### Density, mean nearest-neighbour distance, formation energy and density of states near the Fermi level of crystals that contain molybdenum

Using VASP with PBE, the density, mean nearest-neighbour distance, formation energy and density of states near the Fermi level were calculated for 16 crystals that contain molybdenum, and the results are collected in the table below.

```
crystal       structure  density (g/cm³)  mean nearest-neighbour distance (Å)  formation energy (eV/atom)  DOS within 0.2 eV of the Fermi level (states/eV per atom)
Li2Cu2MoS4        I-42m             3.61                               2.3542                       −0.53                                                      0.323
TaMoCN           P4/mmm            11.80                               2.1850                       −0.40                                                      0.545
NbMo2N3            Immm             8.71                               2.1588                       −0.39                                                      0.615
TiMoSnTe6            Cm             6.55                               2.7884                       −0.30                                                      0.542
WMo3C4             Pmm2            10.32                               2.1982                       −0.19                                                      0.206
Mo2SbP            P-6m2             8.41                               2.5396                       −0.18                                                      0.635
Al5RhWMo         P4/mmm             7.12                               2.7208                       −0.17                                                      0.738
Ni3Mo              Pmmn             9.50                               2.5086                       −0.10                                                      0.815
Ni4Mo              I4/m             9.40                               2.5367                       −0.09                                                      1.066
W5Mo3                P2            15.62                               2.7470                        0.00                                                      0.507
Al4CoMo            R-3m             4.40                               2.4530                        0.02                                                      0.566
MoTeSe6            Pmm2             4.07                               2.4604                        0.17                                                      0.643
NiCuMo             P3m1             9.17                               2.5740                        0.20                                                      1.133
Ru2Mo       cubic Laves            10.99                               2.6607                        0.31                                                      1.414
NbMo3        Cu3Au type             9.49                               2.8665                        0.42                                                      1.586
Mo3Ge2PbC2         Cmm2             7.28                               2.2238                        0.66                                                      0.683
```

The formation energy and the density of states near the Fermi level seem to follow each other: in most cases, a crystal with a higher formation energy also has a higher density of states near the Fermi level. W5Mo3 and NbMo2N3 go against this tendency. W5Mo3 has the higher formation energy of the two (0.00 eV/atom against −0.39 eV/atom), but its density of states near the Fermi level (0.507 states/eV per atom) is lower than that of NbMo2N3 (0.615 states/eV per atom). A further exception is Al4CoMo. Its formation energy is higher than that of Al5RhWMo (0.02 eV/atom compared with −0.17 eV/atom), yet its density of states near the Fermi level (0.566 states/eV per atom) is lower than that of Al5RhWMo (0.738 states/eV per atom). Looking at the formation energy, the two ends of the range are Mo3Ge2PbC2 with 0.66 eV/atom and Li2Cu2MoS4 with −0.53 eV/atom.